## Crystals of space group R-3m that contain sulfur compared by lattice parameter a, band gap and formation energy

Using CP2K with PBE+D3(BJ), we computed the lattice parameter a, band gap and formation energy of 8 crystals of space group R-3m that contain sulfur. The table summarizes the results.

| crystal | a (Å) | band gap (eV) | formation energy (eV/atom) |
|---|---|---|---|
| Cs2ZnSeSO6 | 5.62 | 3.311 | -1.39 |
| NaBiS2 | 4.04 | 1.452 | -0.90 |
| MgS2 | 3.96 | 0.874 | -0.94 |
| AgBiS2 | 4.03 | 0.351 | -0.36 |
| AgAsS2 | 3.70 | 0.191 | -0.18 |
| ZnPb3S4 | 4.02 | 0.158 | -0.61 |
| AgSbS2 | 3.95 | 0.000 | -0.26 |
| InAgS2 | 3.78 | 0.000 | -0.49 |

In this set, the lattice parameter a is largest for Cs2ZnSeSO6 (5.62 Å) and smallest for AgAsS2 (3.70 Å). As the lattice parameter a rises, the band gap mostly rises too, though not in every case. Compare AgSbS2 and AgAsS2: AgSbS2 has the larger lattice parameter a, 3.95 Å against 3.70 Å, yet its band gap of 0.000 eV is smaller than the 0.191 eV found for AgAsS2. In the series AgAsS2 3.70 Å, AgSbS2 3.95 Å, AgBiS2 4.03 Å, each step down the group brings a rise in lattice parameter a. Usually, PBE+D3(BJ) gives band gaps smaller than those measured.